Worked example with crystals of three elements: formation energy and density of states near the Fermi level

In this example, the unnamed code and r2SCAN were used to calculate the formation energy and density of states near the Fermi level for 9 crystals of three elements, and the results are collected in the table below.

```
crystal   structure  formation energy (eV/atom)  DOS within 0.2 eV of the Fermi level (states/eV per atom)
Sr3ZnO        Pm-3m                       -1.19                                                      0.869
CoNiAs2       P-3m1                       -0.24                                                      0.616
Mn3AlNi4      Im-3m                       -0.38                                                      0.549
LaAl3Pt        I4mm                       -0.93                                                      0.461
ZrPdSi        P-62m                       -1.00                                                      0.406
ZrTiSi4        F222                       -0.49                                                      0.329
ZnAgPt2        Pmmm                       -0.29                                                      0.315
MnCo2Si     Heusler                       -0.51                                                      0.277
CuBiO2         P4mm                       -0.76                                                      0.184
```

Looking down the column, Sr3ZnO has the highest density of states near the Fermi level in the table (0.869 states/eV per atom), while CuBiO2 has the lowest (0.184 states/eV per atom). Within this table, knowing the density of states near the Fermi level of a crystal does not help to predict its formation energy in any clear way.